For 14 point defects in crystals that contain gallium, distance to the site's neighbours and density of states near the Fermi level were computed using PBEsol in the unnamed code, and the results are collected below.

\begin{tabular}{lrrrr}
\hline
crystal & crystal structure & defect & mean distance to neighbours (Å) & DOS within 0.4 eV of the Fermi level (states/eV per atom) \\
\hline
Zr2Ga & I4/mcm & 25\% Ge & 2.807 & 0.86 \\
Zr2GaFe3 & P6\_3/mmc & Zn-doped, cell of 36 atoms & 2.499 & 0.72 \\
Ga4FeCo3 & P4/mmm & Sn-doped, cell of 32 atoms & 2.537 & 0.68 \\
ThGaRh & P-62m & 11.1\% Zr & 3.031 & 0.65 \\
ZrTi2Ga4 & I4/mmm & Nb-doped, cell of 28 atoms & 2.732 & 0.64 \\
Ti2GaN & P6\_3/mmc & Si-doped, cell of 32 atoms & 2.845 & 0.43 \\
Ga3In5Ir4 & P-43m & Cd-doped, cell of 24 atoms & 2.757 & 0.43 \\
Ga2Mo2C & P6\_3/mmc & Al-doped, cell of 40 atoms & 2.869 & 0.41 \\
VGaC2 & P3m1 & Hg-doped, cell of 32 atoms & 2.571 & 0.39 \\
Ba5Ga5Sn & P-6m2 & As-doped, cell of 44 atoms & 3.342 & 0.39 \\
Ba2MgGa7 & P-4m2 & Ag-doped, cell of 40 atoms & 2.627 & 0.31 \\
Ga3In2Sb5 & R3m & 20\% Ge & 2.575 & 0.25 \\
Ba7Ga4As9 & Pmmn & Rb-doped, cell of 40 atoms & 3.292 & 0.16 \\
Al5GaAs3N3 & P3m1 & 5\% Hg & 2.411 & 0.11 \\
\hline
\end{tabular}

At 0.86 states/eV per atom, the density of states near the Fermi level of Zr2Ga with 25% Ge is the highest in the set, while Al5GaAs3N3 with 5% Hg sits at the bottom with 0.11 states/eV per atom. Here the distance to the site's neighbours gives no useful hint about the density of states near the Fermi level.